Please find below the elastic constant C44 and transverse speed of sound of 18 crystals that contain ruthenium, which I calculated with SevenNet-l3i5 in SevenNet 0.13.0.

```
crystal               structure  C44 (GPa)  transverse speed of sound (km/s)
FeCo6RuSi8                   R3         67                             3.264
BaRuO3         cubic perovskite         72                             3.084
Ba2TaRuO6                P4/mmm         73                             3.098
Ti2CuRu                  P4/mmm         61                             2.567
CuRu3                      R-3m         77                             2.680
Ba2TiRuO6                P4/mmm         88                             3.553
V2MnRu                   P4/mmm         66                             2.983
NbAgRu2                 Heusler         44                             1.859
IrRu                      P-3m1         93                             2.399
Ba2RuSnO6                 Fm-3m         70                             3.175
Ti2AlRu                  P4/mmm         28                             2.050
CoNiRuSi6                  P3m1         34                             2.046
CuRu3                    P4/mmm        143                             2.818
Ni6IrRuSi6Ge2                R3         36                             2.032
NiPtRu2Si8                  R3m         36                             1.707
RbLaRu2O6                P4/mmm         62                             3.074
AlCoRu             half-Heusler         22                             1.873
VRuSi              half-Heusler         46                             2.651
```

Crystals with a higher elastic constant C44 tend, on the whole, to have a higher transverse speed of sound as well. For IrRu and FeCo6RuSi8 the tendency is reversed. The elastic constant C44 is 93 GPa for IrRu and 67 GPa for FeCo6RuSi8, while the transverse speed of sound is 2.399 km/s and 3.264 km/s, so that the transverse speed of sound of IrRu is lower despite its higher elastic constant C44. A further exception concerns CuRu3 (P4/mmm) and Ba2RuSnO6: CuRu3 (P4/mmm) has the higher elastic constant C44 of the two (143 GPa against 70 GPa), yet its transverse speed of sound is lower than that of Ba2RuSnO6 (2.818 km/s against 3.175 km/s). Of the crystals in the table, 5 contain oxygen. Their mean transverse speed of sound is 3.197 km/s, while that of the others is 2.379 km/s. At 3.553 km/s, the transverse speed of sound of Ba2TiRuO6 is the highest in the table. That of NiPtRu2Si8, at 1.707 km/s, is the lowest.